I ran PBE calculations in GPAW on 12 films with (11-20) faces, and the table below collects their ionisation energy, minimum direct gap and electron affinity. Before these calculations, all structures were relaxed with PBEsol.

```
crystal	crystal structure	film	ionisation energy (eV)	minimum direct gap (eV)	electron affinity (eV)
Zn2PI(11-20)	P3m1	8.1 Å	5.4	1.946	3.4
BaHfS3(11-20)	P3m1	8.9 Å	4.3	1.920	2.5
ScCuS2(11-20)	P3m1	3.7 Å	5.3	1.734	3.7
GaAlP2(11-20)	R3m	7.7 Å	5.5	1.700	4.2
LiScS2(11-20)	P-6m2	8.7 Å	5.1	1.692	3.5
GaInAs2(11-20)	P3m1	6.2 Å	5.2	1.279	4.4
Pb3SeS2(11-20)	P-3m1	8.4 Å	4.6	1.276	3.4
HgS(11-20)	wurtzite	8.3 Å	5.7	1.014	4.7
AlGaAsN(11-20)	P3m1	7.0 Å	4.9	0.948	3.9
Ge2TeS(11-20)	R3m	6.0 Å	4.7	0.684	4.2
In2CS(11-20)	R3m	5.7 Å	4.7	0.473	4.3
VGe2Sb(11-20)	R3m	3.6 Å	4.7	0.417	4.4
```

I see a tendency for a larger electron affinity to go with a smaller minimum direct gap. It is not without exceptions. Compare GaAlP2(11-20) with Pb3SeS2(11-20): GaAlP2(11-20) has the larger electron affinity (4.2 eV versus 3.4 eV), but a minimum direct gap (1.700 eV) that is larger than that of Pb3SeS2(11-20) (1.276 eV). I find the largest minimum direct gap for Zn2PI(11-20) (1.946 eV) and the smallest for VGe2Sb(11-20) (0.417 eV).